Films that contain antimony and their surface energy and work function

The following table holds calculated surface energy and work function for 16 films that contain antimony. GPAW 26.7.0 was used with PBEsol for all of them.

| crystal | crystal structure | film | surface energy (J/m²) | work function (eV) |
|---|---|---|---|---|
| TaNbSb2(100) | Imm2 | 7.4 Å | 1.9 | 4.416 |
| LuScNi2Sb2(11-20) | R3m | 6.5 Å | 1.6 | 3.986 |
| Mn2Sb(100) | P4/nmm | 7.7 Å | 1.4 | 4.316 |
| Y2CoAgSb2(11-20) | R3m | 6.8 Å | 1.2 | 3.694 |
| LaAgSb2(100) | P4/nmm | 8.8 Å | 1.0 | 3.871 |
| CrSb2(001) | Pnnm | 6.3 Å | 1.0 | 4.251 |
| Cr2SbAs(100) | Pmn2_1 | 3.6 Å | 0.9 | 4.947 |
| ZnSnSb2(110) | I-42d | 6.7 Å | 0.6 | 4.720 |
| Tl2BiSbSe4(010) | C2/m | 6.3 Å | 0.5 | 4.273 |
| MgIn2Sb(010) | Cm | 4.1 Å | 0.5 | 4.359 |
| InSb(100) | I-4m2 | 17.4 Å | 0.5 | 4.242 |
| CoNiSbI(11-20) | P3m1 | 3.9 Å | 0.4 | 4.297 |
| In4AuPdSb4(010) | C222 | 11.8 Å | 0.4 | 4.239 |
| InBiSbAs(11-20) | R3m | 8.2 Å | 0.4 | 4.084 |
| GeSnSb2(110) | I-42d | 11.5 Å | 0.4 | 4.168 |
| SnSb(100) | I-4m2 | 6.0 Å | 0.3 | 4.015 |

For these crystals, knowing the work function does not help to guess the surface energy. No crystal in the table has a work function above that of Cr2SbAs(100), which is 4.947 eV. No crystal has one below that of Y2CoAgSb2(11-20), which is 3.694 eV.